This table covers 18 crystals that contain gallium. Their density and volume per atom were calculated with PBE using SIESTA 5.4.2. Being fixed by the formula, the mean atomic mass is listed for reference and was not calculated.

```
crystal      structure  density (g/cm³)  volume per atom (Å³)  mean atomic mass (u)
GaInSb2          P-4m2            5.272                  33.7                   107
Zn4GaInOs2        R-3m           11.298                  15.2                   103
GaIn2Sb2As        Imm2            5.279                  32.4                   103
AlGaIn2Sb4         R3m            5.017                  33.7                   102
Ga6BSb7            R3m            5.275                  28.8                    92
GaInAs2           P3m1            5.105                  27.2                    84
AlGa4Sb3As2        R3m            4.859                  28.1                    82
GaInP2          Pmn2_1            4.269                  24.0                    62
GaCd4CuO6         P2/m            7.613                  12.3                    57
AlGa3SbP3          R3m            3.994                  23.4                    56
Ga2In3AsN6        P3m1            6.022                  14.8                    54
AlGa3As2N2        Fmm2            5.005                  17.2                    52
Y3GaN4            P3m1            4.879                  16.7                    49
Ga2In3BN6         P3m1            6.086                  13.2                    48
Ti2GaC        P6_3/mmc            5.300                  13.9                    44
Al2Ga4PN5         P3m1            4.697                  12.8                    36
Sc3GaN4           Pmmm            4.832                  11.2                    33
LiGaO2            P3m1            3.953                  11.4                    27
```

The mean atomic mass and the volume per atom mostly rise together in this table. Compared with AlGa4Sb3As2, Zn4GaInOs2 has a higher mean atomic mass, 103 u against 82 u. Even so, its volume per atom of 15.2 Å³ is smaller than that of AlGa4Sb3As2, 28.1 Å³. In the comparison of GaCd4CuO6 with Y3GaN4, too, the tendency does not hold. With 57 u, GaCd4CuO6 has the higher mean atomic mass of the two (Y3GaN4: 49 u), yet its volume per atom of 12.3 Å³ is smaller than the 16.7 Å³ found for Y3GaN4. GaCd4CuO6 and AlGa3SbP3 have nearly the same mean atomic mass, 57 u and 56 u, but clearly different volumes per atom, 12.3 Å³ and 23.4 Å³. Averaged over the 6 crystals that contain antimony, the volume per atom is 30.0 Å³, against 15.8 Å³ for the rest.